Results on Young's modulus and bulk modulus for crystals that contain cobalt

The following table gives calculated values for 17 crystals that contain cobalt. The Young's modulus and bulk modulus were computed with SevenNet-0, and all runs were performed with SevenNet.

```
crystal        structure  Young's modulus (GPa)  bulk modulus (GPa)
Co4PdPt2Ir          P2/m                  173.8               207.4
Fe3Co2Pd           P-3m1                  139.5               143.7
Co2CuRu             C2/m                   97.7               179.8
InFeCo2          Heusler                  120.6               197.2
CoNiIrSi6           P3m1                   31.4               172.1
FeCo2Pd             P4mm                  136.3                79.1
Co3PdSi2Ge2           Pm                  124.5               159.1
Fe2CoNi             Pmm2                  131.9               153.1
CoNi2IrSi8            Cm                   33.9               159.5
Co5Pd3              Amm2                  118.9               162.5
BaMnCoGe2           Fdd2                   42.4                55.4
CoPdGe            P4/nmm                   88.7               162.9
Be2Fe2CoNiSi2      P-4m2                  133.4               194.6
CoCu3               Cmmm                  123.6               147.0
Nb3CoPd2Ge3         Amm2                   93.3               153.5
Ti2TaCo8W            R3m                  167.2               212.3
MnCo9PdPt           P3m1                  137.0               171.7
```

The bulk modulus ranges from 55.4 GPa for BaMnCoGe2 to 212.3 GPa for Ti2TaCo8W. A comparison of Young's modulus and bulk modulus across the table reveals no clear trend. FeCo2Pd and MnCo9PdPt show that a similar Young's modulus need not imply a similar bulk modulus: their Young's moduli are 136.3 GPa and 137.0 GPa, their bulk moduli 79.1 GPa and 171.7 GPa. Whether every one of these crystals can be prepared is not shown by calculations of this kind, and some exist only on paper.